The table lists band gap, work function and mean nearest-neighbour distance for 14 single layers. I calculated all values with WC in SIESTA.

```
crystal     band gap (eV)  work function (eV)  mean nearest-neighbour distance (Å)
PtSnTe4              0.00                 4.8                                 2.76
TiS2                 0.00                 5.7                                 2.42
TaWSe4               0.00                 5.5                                 2.59
FeClO                0.00                 6.4                                 2.07
NbWS4                0.00                 6.0                                 2.42
ZrSnTe4              0.00                 5.3                                 2.91
CrFeO4               0.00                 7.1                                 1.89
NbBiSe4              0.00                 5.6                                 2.65
TaMoTe4              0.00                 5.1                                 2.76
MnCrO4               0.00                 7.2                                 1.90
ZrHfSn2Te8           0.00                 5.1                                 2.90
FeCl2                0.00                 5.4                                 2.44
TaBiSe4              0.00                 5.5                                 2.64
FeI2                 0.00                 4.8                                 2.80
```

The mean nearest-neighbour distance is largest for ZrSnTe4, with 2.91 Å, and smallest for CrFeO4, with 1.89 Å. Where the mean nearest-neighbour distance is larger, the work function is mostly smaller. One exception: ZrSnTe4 has a larger mean nearest-neighbour distance than PtSnTe4, 2.91 Å against 2.76 Å, but its work function is larger, 5.3 eV against 4.8 eV. NbBiSe4 and FeCl2 break the tendency too. NbBiSe4 has the larger mean nearest-neighbour distance (2.65 Å against 2.44 Å), yet its work function is larger (5.6 eV against 5.4 eV).